We calculated the minimum direct gaps of 6 crystals that contain bismuth with PBE+D3 in ABINIT and give the results in the table. Structural relaxation was done first, with PBE+D3(BJ), and the calculations here were run on the resulting structures. The mean atomic mass needs no calculation of the crystal. It is fixed by the chemical formula.

```
crystal,minimum direct gap (eV),mean atomic mass (u)
BiSbI6 (R3),2.159,136.52
BiSbS3 (R3m),0.375,85.38
Zn3Bi2S2Cl8 (C2/m),2.806,64.12
Bi2IBrO2 (P4mm),2.002,109.46
Cd3Bi2S2Cl8 (C2/m),2.787,73.53
Bi2Te3 (R-3m),0.249,160.15
```

No crystal here has a minimum direct gap above that of Zn3Bi2S2Cl8, which is 2.806 eV, and none has one below that of Bi2Te3, which is 0.249 eV. The mean atomic mass and the minimum direct gap tend to run against each other. A higher mean atomic mass usually comes with a smaller minimum direct gap. One case against the tendency: BiSbI6 has a mean atomic mass of 136.52 u and BiSbS3 one of 85.38 u, but the minimum direct gap of BiSbI6 (2.159 eV) is larger than that of BiSbS3 (0.375 eV).